The values in this table come from PET-MAD-S 1.6 calculations in UPET and cover the Poisson's ratio, mean nearest-neighbour distance and Young's modulus of 13 crystals that contain zirconium.

```
crystal              Poisson's ratio  mean nearest-neighbour distance (Å)  Young's modulus (GPa)
Zr5HfN8 (R-3m)                 0.305                                2.121                 256.56
ZrTiC2 (I4_1/amd)              0.199                                2.213                 389.76
ZrHf4TiN4 (Pm)                 0.265                                2.241                 250.23
Zr2Hf3N5 (C2/m)                0.248                                2.253                 331.01
ZrHf5C2N4 (C2/m)               0.209                                2.259                 372.97
Zr3Hf2N5 (R-3m)                0.246                                2.270                 326.97
Ca3ZrHf2N6 (C2/m)              0.191                                2.294                 323.18
Ca3Zr2HfN6 (C2/m)              0.188                                2.300                 316.70
ZrHf4C5 (Immm)                 0.185                                2.322                 406.51
Zr3TaSi3Ge (Pm)                0.246                                2.576                 218.35
ZrTiGe2 (Amm2)                 0.341                                2.659                 103.62
Zr4PdPt3Ge4 (P-43m)            0.342                                2.669                 134.63
ZrCd3 (Cu3Au type)             0.364                                3.099                  58.39
```

In general, the Young's modulus falls as the Poisson's ratio rises, although not in every case. The tendency does not hold between Zr2Hf3N5 and Ca3Zr2HfN6: the Poisson's ratio is 0.248 for Zr2Hf3N5 and 0.188 for Ca3Zr2HfN6, but the Young's modulus is 331.01 GPa for Zr2Hf3N5 and 316.70 GPa for Ca3Zr2HfN6, so Zr2Hf3N5 has the higher Young's modulus. The Young's modulus ranges from 58.39 GPa for ZrCd3 to 406.51 GPa for ZrHf4C5. For the 3 crystals that contain carbon, the mean Young's modulus comes to 389.75 GPa. The remaining crystals average 231.96 GPa. Calculations of this kind do not show whether all of these crystals can be made, and some of them exist only on paper.